## Calculated Poisson's ratio, longitudinal speed of sound and transverse speed of sound for crystals of three elements

Below you find the Poisson's ratio, longitudinal speed of sound and transverse speed of sound of 14 crystals of three elements. None of these values were measured. They were calculated with N12 in VASP.

```
crystal                    Poisson's ratio  longitudinal speed of sound (km/s)  transverse speed of sound (km/s)
MgSiO3 (R3c)                        0.2355                              10.479                             6.164
MgTiO3 (R3c)                        0.2905                               8.387                             4.558
BaSiO3 (cubic perovskite)           0.2282                               7.598                             4.509
BaTiO3 (cubic perovskite)           0.2346                               7.303                             4.300
BaGeO3 (cubic perovskite)           0.2066                               6.586                             4.005
Al3As2P (Imm2)                      0.2642                               6.465                             3.660
BeCu3S4 (P-43m)                     0.3432                               5.769                             2.819
Al3SbAs2 (Imm2)                     0.2599                               5.423                             3.089
BaTiO3 (R3m)                        0.3048                               5.378                             2.849
Al3BiAs2 (Imm2)                     0.2600                               4.733                             2.695
LiGaSe2 (I-42d)                     0.2919                               3.900                             2.114
InCuSe2 (P3m1)                      0.3329                               3.619                             1.811
AlAuTe2 (I-42d)                     0.3292                               3.483                             1.757
MgHgTe2 (I-42d)                     0.3361                               3.038                             1.510
```

Now compare the transverse speed of sound with the longitudinal speed of sound. Crystals with a higher transverse speed of sound mostly have a higher longitudinal speed of sound as well. This is a tendency, not a strict rule. Here is one exception. The transverse speed of sound of Al3SbAs2 is 3.089 km/s, and that of BeCu3S4 is 2.819 km/s. So Al3SbAs2 has the higher transverse speed of sound. But the longitudinal speed of sound of Al3SbAs2 is lower: 5.423 km/s, compared with 5.769 km/s for BeCu3S4. Let us compare averages. The 6 crystals that contain oxygen have a mean transverse speed of sound of 4.397 km/s. The rest have a mean transverse speed of sound of 2.432 km/s.